**Crystals that contain antimony: band gap and effective electron mass**

Calculated values (PBE+D3(BJ), GPAW 26.7.0) of the band gap and effective electron mass are tabulated for 6 crystals that contain antimony. Geometries: relaxed earlier with PBEsol. The mean atomic mass requires no calculation beyond the formula.

| crystal | mean atomic mass (u) | band gap (eV) | electron mass (mₑ) |
|---|---|---|---|
| Zn3Sb2S2Cl8 (C2/m) | 52.5 | 2.57 | 0.75 |
| Al3GaBiSb3 (Pmm2) | 90.6 | 0.49 | 0.12 |
| Al2SbAs (Pmn2_1) | 62.7 | 0.87 | 0.36 |
| Al3GaSb3As (Cm) | 73.9 | 0.46 | 0.06 |
| Mg6SbAs2P (Fmm2) | 44.8 | 0.87 | 0.13 |
| Ga6In6SbAs2P9 (Pm) | 69.1 | 0.39 | 0.06 |

Band gap: maximum for Zn3Sb2S2Cl8 (2.57 eV), minimum for Ga6In6SbAs2P9 (0.39 eV). A tendency is seen for the band gap to be larger in crystals whose effective electron mass is larger. A mean band gap of 0.45 eV is found for the 3 crystals that contain gallium, against 1.44 eV for the rest. Calculations like these leave open whether all of the crystals can be made, and some of them exist only on paper.